### Table of band gaps for crystals of space group P2

10 crystals of space group P2 listed. Their band gaps were calculated with WC, run in GPAW. Relaxation was done separately, with PBE. Mean atomic mass was taken from the chemical formula. No calculation involved.

```
crystal	mean atomic mass (u)	band gap (eV)
TaVMoSi6	55.2	0.00
HfSiSnO6	46.8	3.40
Y2TaNbO8	48.3	3.52
HfSiGeO6	41.7	4.43
Ti2TaSi4Ge2	59.4	0.00
HfSiGeS6	52.4	1.38
Ag2Si2O5	39.1	1.07
Hf2TiGeO8	50.5	2.88
HfSiGeSe6	83.7	0.64
HfTiSi2Ge2	71.3	0.00
```

- Crystals with a larger band gap mostly have a lower mean atomic mass. Not without exceptions.
- One case that does not fit: Y2TaNbO8 against Ag2Si2O5. The band gap of Y2TaNbO8 is larger (3.52 eV against 1.07 eV). Its mean atomic mass is higher (48.3 u against 39.1 u).
- One element changes down a group: HfSiGeO6 4.43 eV, HfSiGeS6 1.38 eV, HfSiGeSe6 0.64 eV. Band gap falls at each step.

WC usually gives band gaps smaller than measured.